Calculated electron affinity, minimum direct gap and ionisation energy of films with (11-20) faces that contain phosphorus

Calculations with LAK in VASP gave the electron affinity, minimum direct gap and ionisation energy of 6 films with (11-20) faces that contain phosphorus, which the table reports. Before these calculations, all structures had been relaxed with PBE.

| crystal | crystal structure | film | electron affinity (eV) | minimum direct gap (eV) | ionisation energy (eV) |
|---|---|---|---|---|---|
| Al4InAs2P3(11-20) | R3m | 6.0 Å | 4.85 | 0.903 | 5.722 |
| B2PN(11-20) | R3m | 7.3 Å | 4.53 | 1.419 | 5.255 |
| BP(11-20) | wurtzite | 8.0 Å | 4.51 | 2.034 | 5.994 |
| Al5B5As8P2(11-20) | – | 9 Å, P at the surface | 4.46 | 1.199 | 5.272 |
| GaAlP2(11-20) | P3m1 | 3.9 Å | 3.64 | 2.687 | 6.192 |
| Al2AsP(11-20) | P3m1 | 7.9 Å | 3.62 | 2.380 | 5.997 |

The electron affinity ranges from 3.62 eV for Al2AsP(11-20) to 4.85 eV for Al4InAs2P3(11-20). The minimum direct gap and the electron affinity tend to move in opposite directions: where the minimum direct gap is larger, the electron affinity is mostly smaller. The tendency does not hold for B2PN(11-20) compared with Al5B5As8P2(11-20). Although the minimum direct gap of B2PN(11-20) is larger, at 1.419 eV against 1.199 eV, its electron affinity of 4.53 eV is larger than the 4.46 eV of Al5B5As8P2(11-20).